# A survey of band gap, effective electron mass and lattice parameter a in crystals of space group Fm-3m

Below, 6 crystals of space group Fm-3m are compared by their band gap, effective electron mass and lattice parameter a, each calculated with PBE+D3 as implemented in SIESTA.

\begin{tabular}{lrrr}
\hline
crystal & band gap (eV) & electron mass (mₑ) & a (Å) \\
\hline
SrCaSn2O6 & 0.80 & 0.163 & 8.20 \\
Cs2LiBiBr6 & 2.82 & 0.487 & 11.24 \\
Na6CdBr8 & 3.45 & 0.427 & 11.85 \\
Na6CdCl8 & 4.31 & 0.535 & 11.27 \\
Rb2CaMgF6 & 6.76 & 0.486 & 8.61 \\
Na6CdI8 & 2.53 & 0.427 & 12.71 \\
\hline
\end{tabular}

- There is a general trend for the band gap to be larger where the effective electron mass is larger.
- Not every crystal follows this pattern. Compare Cs2LiBiBr6 and Na6CdBr8, whose effective electron mass values are 0.487 mₑ and 0.427 mₑ, respectively. Although the effective electron mass of Cs2LiBiBr6 is larger, its band gap (2.82 eV) is smaller than that of Na6CdBr8 (3.45 eV).
- Among these crystals, Na6CdCl8 has the largest effective electron mass at 0.535 mₑ, while SrCaSn2O6 has the smallest at 0.163 mₑ.
- The effective electron mass of Cs2LiBiBr6, 0.487 mₑ, is close to that of Rb2CaMgF6, 0.486 mₑ. Their band gap values, however, are clearly apart (2.82 eV for Cs2LiBiBr6 and 6.76 eV for Rb2CaMgF6).